For 14 crystals that contain sulfur, the density, formation energy and mean nearest-neighbour distance were calculated with PBE+D3(BJ). The calculations were done in VASP. The table shows the results. The calculations did not produce the mean atomic mass. It was worked out from the formula.

| crystal | structure | density (g/cm³) | formation energy (eV/atom) | mean atomic mass (u) | mean nearest-neighbour distance (Å) |
|---|---|---|---|---|---|
| Ge4Te3S5 | Pm | 5.131 | -0.18 | 69.5 | 2.500 |
| MgCdS10 | C2/m | 2.860 | -0.19 | 38.1 | 2.149 |
| ReSeS | P-3m1 | 9.164 | -0.26 | 99.1 | 2.434 |
| GaAgSeS | Amm2 | 5.944 | -0.28 | 72.2 | 2.468 |
| Pt3Te2Se3S | P3m1 | 9.847 | -0.35 | 123.3 | 2.558 |
| Sn3Se4S2 | Cm | 5.529 | -0.41 | 81.8 | 2.655 |
| Re3MoSe3S5 | Pm | 8.042 | -0.47 | 87.6 | 2.420 |
| TaPtS4 | C2/m | 7.322 | -0.67 | 84.0 | 2.426 |
| TiWSe3S | P3m1 | 7.024 | -0.84 | 83.4 | 2.499 |
| NbWSe2S2 | P3m1 | 7.181 | -0.86 | 83.1 | 2.478 |
| Ta2ReMoS8 | Pmm2 | 7.005 | -0.94 | 75.0 | 2.422 |
| CrMoS3O3 | Pm | 2.944 | -1.00 | 36.5 | 1.856 |
| ZrW3S8 | Pmm2 | 6.817 | -1.00 | 74.9 | 2.427 |
| HfSnS4 | C2/m | 5.291 | -1.05 | 70.9 | 2.547 |

The mean atomic mass and the density seem to rise together. There may be exceptions to this. Comparing Sn3Se4S2 and ZrW3S8 shows an exception. The mean atomic mass is higher for Sn3Se4S2 (81.8 u) than for ZrW3S8 (74.9 u). The density, however, is lower for Sn3Se4S2 (5.529 g/cm³) than for ZrW3S8 (6.817 g/cm³). Why is Sn3Se4S2 less dense than ZrW3S8, even with its heavier atoms? The answer lies in the volume per atom. In Sn3Se4S2 it is 24.6 Å³. In ZrW3S8 it is 18.3 Å³. The larger volume outweighs the extra mass. I split the table into two groups. The 7 crystals that contain selenium have a mean density of 7.533 g/cm³. For the rest, the mean is 5.339 g/cm³.